Mean nearest-neighbour distance, lattice parameter c and density of crystals of space group Pmmn that contain sulfur

For 7 crystals of space group Pmmn that contain sulfur we computed the mean nearest-neighbour distance, lattice parameter c and density with PBEsol in the unnamed plane-wave code, and the results are collected in the table.

<table>
<tr><th>crystal</th><th>mean nearest-neighbour distance (Å)</th><th>c (Å)</th><th>density (g/cm³)</th></tr>
<tr><td>Nb2S5</td><td>2.25</td><td>5.6985</td><td>3.048</td></tr>
<tr><td>Pb2TeS</td><td>2.99</td><td>8.7328</td><td>8.070</td></tr>
<tr><td>Cd2TeS</td><td>2.73</td><td>8.1928</td><td>6.848</td></tr>
<tr><td>Sn2TeS</td><td>2.91</td><td>8.4866</td><td>6.025</td></tr>
<tr><td>HgTe4S</td><td>2.78</td><td>7.2198</td><td>6.904</td></tr>
<tr><td>Ge2TeS</td><td>2.70</td><td>8.0065</td><td>5.611</td></tr>
<tr><td>Hg2TeS</td><td>2.75</td><td>8.1679</td><td>9.810</td></tr>
</table>

Most crystals with a larger mean nearest-neighbour distance also show a larger lattice parameter c, but this holds as a tendency rather than a rule. An example that breaks the trend is HgTe4S, which has a larger mean nearest-neighbour distance than Cd2TeS (2.78 Å and 2.73 Å) but a lattice parameter c that is smaller (7.2198 Å and 8.1928 Å). The lattice parameter c rises step by step in the series Ge2TeS 8.0065 Å, Sn2TeS 8.4866 Å, Pb2TeS 8.7328 Å, where only one element changes, each time to the one below it in the same group.